# Table: lattice parameter a, band gap and elastic constant C44 of crystals with the antifluorite structure

The table lists lattice parameter a, band gap and elastic constant C44 for 7 crystals with the antifluorite structure. All values were calculated with r2SCAN+D3(BJ) in GPAW.

```
crystal	a (Å)	band gap (eV)	C44 (GPa)
Li2S	5.658	3.860	37.5
Li2Se	5.947	3.455	31.4
Li2Te	6.463	2.907	23.5
Rb2S	7.711	2.406	6.8
Rb2Te	8.482	2.336	5.2
Rb2Se	7.985	2.241	5.9
Mg2Pb	6.779	0.287	36.6
```

As a rule, a larger lattice parameter a comes with a lower elastic constant C44. The rule is not strict. The tendency does not hold for Mg2Pb and Li2Se. The lattice parameter a is 6.779 Å for Mg2Pb and 5.947 Å for Li2Se. The elastic constant C44 is 36.6 GPa for Mg2Pb and 31.4 GPa for Li2Se, so higher for Mg2Pb.

The highest elastic constant C44 in the table belongs to Li2S. The lowest belongs to Rb2Te. In the series Rb2S 6.8 GPa, Rb2Se 5.9 GPa, Rb2Te 5.2 GPa, one element moves down its group. The elastic constant C44 falls steadily. Consider the 3 crystals that contain rubidium. On average their elastic constant C44 is 6.0 GPa. The remaining crystals average 32.2 GPa.